Listed below are the ionisation energy, mean nearest-neighbour distance, surface energy and band gap of 11 films that contain phosphorus, as calculated using PBE and the unnamed code.

```
crystal            crystal structure    film  ionisation energy (eV)  mean nearest-neighbour distance (Å)  surface energy (J/m²)  band gap (eV)
Al5As3P2(11-20)                  R3m   4.0 Å                    5.78                                2.361                    0.6          2.066
Al2Ga3AsP4(11-20)                R3m   3.9 Å                    5.70                                2.320                    0.6          1.980
AlP(10-10)                  wurtzite  10.1 Å                    5.70                                2.335                    0.8          1.845
MgGeP2(010)                   Pna2_1   4.1 Å                    5.72                                2.303                    0.5          1.587
InTlP2(11-20)                    R3m   4.3 Å                    5.27                                2.540                    0.4          1.382
Ga2InAs2P(11-20)                P3m1  10.3 Å                    4.99                                2.468                    0.5          0.942
BeCdSn2P4(100)                   I-4   8.5 Å                    4.82                                2.347                    0.7          0.743
AlGaPN(11-20)                    R3m   3.5 Å                    4.81                                1.904                    0.4          0.737
K4ZnP2(11-20)                   R-3m  11.3 Å                    2.70                                2.785                    0.3          0.555
Ga6Sb2AsP3(100)                   C2   6.1 Å                    5.11                                2.433                    0.5          0.537
BP(11-20)                       R-3m   6.4 Å                    5.26                                1.805                    1.9          0.409
```

The data suggest that the band gap is generally larger in crystals whose ionisation energy is higher. Not all crystals follow this pattern. The ionisation energy is higher for BP(11-20) (5.26 eV) than for BeCdSn2P4(100) (4.82 eV), whereas the band gap of BP(11-20) (0.409 eV) is smaller than that of BeCdSn2P4(100) (0.743 eV).